### Point defects in crystals that contain aluminium: defect formation energy and maximum atomic spin moment

We compute the defect formation energy and maximum atomic spin moment of 16 point defects in crystals that contain aluminium with PBE, using VASP 6.6.1, and collect the results in the table.

| crystal | crystal structure | defect | defect formation energy (eV) | max. spin moment of an atom (μB) |
|---|---|---|---|---|
| Al4SbAs3 | P-43m | Sb vacancy, cell of 31 atoms | 3.41 | 0.04 |
| AlGaCu2O4 | P2/m | O interstitial, cell of 33 atoms | 0.60 | 0.41 |
| AlGaInN3 | Pmm2 | In vacancy (site 2 of 2), cell of 23 atoms | 5.32 | 0.47 |
| Ti4Al11Ni | P4mm | Al vacancy (site 7 of 7), cell of 31 atoms | 1.94 | 0.16 |
| AlInSbP | Pmm2 | Sb vacancy, cell of 31 atoms | 1.93 | 0.05 |
| Al3GaO6 | R3 | Al vacancy (site 3 of 3), cell of 39 atoms | 11.61 | 0.36 |
| AlAs | zinc blende | Al-on-As antisite, cell of 32 atoms | 4.74 | 0.15 |
| ScAlN2 | P3m1 | Al interstitial, cell of 49 atoms | 4.63 | 0.13 |
| V2AlO4 | I4_1/amd | V vacancy, cell of 27 atoms | 1.42 | 1.92 |
| AlInCu2O4 | P-3m1 | In vacancy, cell of 31 atoms | 4.89 | 0.22 |
| AlN | wurtzite | N interstitial, cell of 49 atoms | 4.74 | 0.38 |
| Al2O3 | R3m | Al vacancy (6-fold site), cell of 34 atoms | 10.93 | 0.42 |
| AlGa3AsP3 | R3m | Al vacancy, cell of 31 atoms | 4.37 | 0.12 |
| Ga3AlN4 | P-43m | Ga vacancy, cell of 31 atoms | 6.96 | 0.42 |
| AlFe2Co | P4/mmm | N interstitial, cell of 33 atoms | -0.57 | 2.41 |
| Hf2VAlO8 | I-4 | O vacancy (next to 1 V), cell of 23 atoms | 4.23 | 1.24 |

Of all entries, the N interstitial in AlFe2Co has the largest maximum atomic spin moment, at 2.41 μB, and the Sb vacancy in Al4SbAs3 has the smallest, at 0.04 μB. Across the table, the maximum atomic spin moment gives no clear guide to the defect formation energy. Defect energies refer to neutral defects, with atoms exchanged with the pure elements.